Computed volume per atom and density for crystals that contain zirconium

For 14 crystals that contain zirconium, the volume per atom and density were calculated with PET-MAD-S 1.6 using UPET 0.3.1, and the results are given in the table.

| crystal | structure | volume per atom (Å³) | density (g/cm³) |
|---|---|---|---|
| CsZrBr3 | P6_3/mmc | 33.13 | 4.6 |
| Zr3W3C5 | Cm | 12.56 | 10.6 |
| Ba4SrZr5O15 | Cmmm | 14.72 | 6.0 |
| Sr3ZrTi2O9 | P4/mmm | 12.74 | 5.2 |
| ZrV9 | P-6m2 | 14.64 | 6.2 |
| Zr3TiO8 | I-42m | 11.07 | 5.6 |
| BaZr2SnO6 | Pmm2 | 14.76 | 6.0 |
| ZrTiO4 | P2_1/m | 10.90 | 5.2 |
| ZrOs2 | P6_3/mmc | 16.76 | 15.6 |
| ZrTi3N4 | Cmmm | 10.23 | 5.9 |
| ZrC | zinc blende | 16.44 | 5.2 |
| ZrAs | rock salt | 20.41 | 6.8 |
| Zr3HfS8 | P-4m2 | 21.00 | 4.7 |
| Zr2CN | Imma | 12.60 | 6.9 |

Values of the volume per atom range from 10.23 Å³ for ZrTi3N4 to 33.13 Å³ for CsZrBr3. No clear relation between volume per atom and density is apparent in this table. The density of a crystal follows from its mean atomic mass and its volume per atom, as the quotient of the two. Masses in u divided by volumes in Å³ are converted to g/cm³ by a factor of 1.6605. For Zr3W3C5 and Sr3ZrTi2O9, the volume per atom is almost identical (12.56 Å³ against 12.74 Å³), whereas the density differs clearly (10.6 g/cm³ against 5.2 g/cm³). The 4 crystals that contain titanium have a mean volume per atom of 11.23 Å³, compared with 17.70 Å³ for the remaining crystals.